The table lists 10 elemental crystals with their density and volume per atom, calculated with PBEsol in the unnamed code.

| crystal | structure | density (g/cm³) | volume per atom (Å³) |
|---|---|---|---|
| Co | I4/mmm | 8.6 | 11.32 |
| Au | Pm-3m | 16.7 | 19.56 |
| Sb | Pm-3m | 7.0 | 28.90 |
| Sr | Pm | 2.8 | 51.45 |
| Rb | Pm-3n | 1.6 | 87.10 |
| Pt | P2_1/m | 21.3 | 15.23 |
| Ba | R-3m | 4.0 | 57.36 |
| La | C2/c | 6.9 | 33.52 |
| Yb | bcc | 9.0 | 31.77 |
| Cu | P3_121 | 9.3 | 11.38 |

Crystals with a higher density mostly have a smaller volume per atom. The tendency does not hold for Au and Co. Although Au has the higher density, 16.7 g/cm³ compared with 8.6 g/cm³, its volume per atom of 19.56 Å³ is larger than the 11.32 Å³ of Co. Heavier atoms make Au denser than Co. The mean atomic mass is 197.0 u for Au and 58.9 u for Co, and this more than offsets the larger volume per atom of Au. Rb has the largest volume per atom in the table, 87.10 Å³, and Co the smallest, 11.32 Å³.